Calculations with LDA in GPAW yield the minimum optical phonon frequency, maximum zone-centre phonon frequency without LO shift, effective hole mass and minimum direct gap of 8 crystals that contain tin, which the table collects.

```
crystal           structure  min. optical phonon at Γ (cm⁻¹)  max. phonon at Γ, no LO shift (cm⁻¹)  hole mass (mₑ)  minimum direct gap (eV)
Si3SnO8                Pmmm                            133.9                                 956.1           1.333                     3.43
HfNiSn         half-Heusler                            177.8                                 236.8           0.558                     1.07
HfPdSn         half-Heusler                            157.3                                 198.2           0.511                     1.28
Mg2SnS3               P-3m1                             77.7                                 349.1           0.430                     1.32
HfPtSn         half-Heusler                            157.5                                 176.2           0.413                     1.86
SiSnC2                P-4m2                            236.8                                 723.3           0.386                     2.09
HfSnO3     cubic perovskite                           −185.3                                 616.0           0.371                     1.72
TaAlSn2O6            P4/mmm                           −151.0                                 769.7           0.324                     1.00
```

Of the crystals in the table, Si3SnO8 has the largest minimum direct gap, 3.43 eV, and TaAlSn2O6 the smallest minimum direct gap, 1.00 eV. No tendency connects the minimum direct gap with the minimum optical phonon frequency among these crystals.

Frequencies listed with a minus sign are imaginary. A structure with an imaginary mode is not stable in this form.